Table of mean nearest-neighbour distance, surface energy, ionisation energy and minimum direct gap: films that contain indium

Each row below is one of 13 films that contain indium, with its mean nearest-neighbour distance, surface energy, ionisation energy and minimum direct gap as calculated by VASP using PBEsol.

| crystal | crystal structure | film | mean nearest-neighbour distance (Å) | surface energy (J/m²) | ionisation energy (eV) | minimum direct gap (eV) |
|---|---|---|---|---|---|---|
| TaInO4(001) | P2/c | 7.8 Å | 1.936 | 1.471 | 6.618 | 2.58 |
| Sc2GaInO6(10-10) | P-3m1 | 8.7 Å | 2.027 | 0.911 | 5.919 | 2.14 |
| AlIn4As5(11-20) | R3m | 4.2 Å | 2.536 | 0.476 | 5.225 | 1.70 |
| Al3InBi3As(010) | Cm | 4.4 Å | 2.597 | 0.373 | 4.811 | 1.41 |
| AlIn2SbP2(100) | Imm2 | 8.4 Å | 2.493 | 0.585 | 4.953 | 1.05 |
| In3As2P(100) | I-4m2 | 8.5 Å | 2.576 | 0.577 | 4.989 | 0.93 |
| GaIn2As2N(100) | Imm2 | 5.8 Å | 2.187 | 0.537 | 4.919 | 0.84 |
| In3SbAs2(11-20) | P3m1 | 8.8 Å | 2.656 | 0.453 | 4.789 | 0.76 |
| In5As4P(11-20) | R3m | 6.4 Å | 2.601 | 0.595 | 4.973 | 0.73 |
| GaIn2As3(010) | Cc | 6.3 Å | 2.504 | 0.619 | 4.973 | 0.71 |
| InAlN2(11-20) | R3m | 4.9 Å | 1.895 | 1.715 | 4.971 | 0.65 |
| InAs(110) | zinc blende | 10.7 Å | 2.624 | 0.549 | 4.873 | 0.63 |
| Ga3In2As5(010) | Cm | 6.2 Å | 2.485 | 0.642 | 4.969 | 0.57 |

The surface energy mostly runs against the mean nearest-neighbour distance: when the mean nearest-neighbour distance is larger, the surface energy is usually lower. An example that goes the other way: the mean nearest-neighbour distance of In5As4P(11-20) (2.601 Å) is larger than that of GaIn2As2N(100) (2.187 Å), and still In5As4P(11-20) has a higher surface energy, 0.595 J/m² compared with 0.537 J/m². The 9 crystals that contain arsenic have a mean surface energy of 0.536 J/m². The others average 1.171 J/m². At the upper end of the surface energy range is InAlN2(11-20), with 1.715 J/m². At the lower end is Al3InBi3As(010), with 0.373 J/m².